Calculated values of band gaps for crystals that contain titanium

This table collects calculated values of band gaps for 14 crystals that contain titanium. The calculations used PBEsol+U as implemented in SIESTA. Before these calculations, the structures were relaxed with PBEsol. The column of mean atomic masses is taken from the formulas rather than computed.

| crystal | structure | band gap (eV) | mean atomic mass (u) |
|---|---|---|---|
| TiSiO4 | Cmmm | 1.44 | 23 |
| BaTi2SnO6 | Pmm2 | 1.53 | 45 |
| BaSrTiSnO6 | P4/mmm | 1.99 | 49 |
| Ba3ZrTi2O9 | P4mm | 2.08 | 50 |
| Ti2N2O | Cmc2_1 | 2.19 | 28 |
| HfTiPb2O6 | I4mm | 2.33 | 74 |
| NaLiLa2Ti4O12 | P1 | 2.53 | 35 |
| BaSrHfTiO6 | Pmmm | 2.66 | 55 |
| ZrTiPb2O6 | R3m | 2.81 | 65 |
| Sr2ZrTiO6 | Amm2 | 3.02 | 41 |
| Zr2HfTiO8 | C222 | 3.27 | 45 |
| KTi2AlO6 | Pmm2 | 3.53 | 26 |
| HfTiO4 | Cm | 3.55 | 48 |
| TiGe2O6 | C2 | 3.91 | 32 |

At 3.91 eV, the band gap of TiGe2O6 is the largest in the table. At the other end stands TiSiO4, with 1.44 eV. The band gap and the mean atomic mass show no clear relation in this table. With a band gap of 3.53 eV, KTi2AlO6 is close to HfTiO4 at 3.55 eV. Its mean atomic mass of 26 u, however, lies well apart from the 48 u of HfTiO4. For the 4 crystals that contain barium, the mean band gap is 2.06 eV. It is 2.86 eV for all other crystals.